This table lists the effective hole mass and band gap of 6 crystals that contain gallium. The values were calculated with PBEsol in Quantum ESPRESSO 7.5. The calculations did not produce the mean atomic mass. It was worked out from the formula.

\begin{tabular}{lrrrr}
\hline
crystal & structure & hole mass (mₑ) & mean atomic mass (u) & band gap (eV) \\
\hline
LaSc5GaN7 & Cm & 0.748 & 38.0 & 0.4 \\
Al2GaIn2N5 & I-4m2 & 0.372 & 42.3 & 1.0 \\
NaGaTe2 & I-42d & 0.358 & 87.0 & 1.4 \\
AlGa4AsP4 & R3m & 0.215 & 50.5 & 1.2 \\
Ga3InP4 & I-42m & 0.200 & 56.0 & 1.3 \\
Ga3InAs2P2 & Pmm2 & 0.109 & 67.0 & 0.6 \\
\hline
\end{tabular}

The columns for mean atomic mass and band gap show a trend. The band gap mostly increases as the mean atomic mass increases. The trend does not hold for Ga3InAs2P2 and AlGa4AsP4. Ga3InAs2P2 has a mean atomic mass of 67.0 u, while AlGa4AsP4 has 50.5 u. However, Ga3InAs2P2 has a band gap of 0.6 eV, which is smaller than the 1.2 eV of AlGa4AsP4. The band gap ranges from 0.4 eV for LaSc5GaN7 to 1.4 eV for NaGaTe2.

With PBEsol, calculated band gaps usually come out smaller than measured values.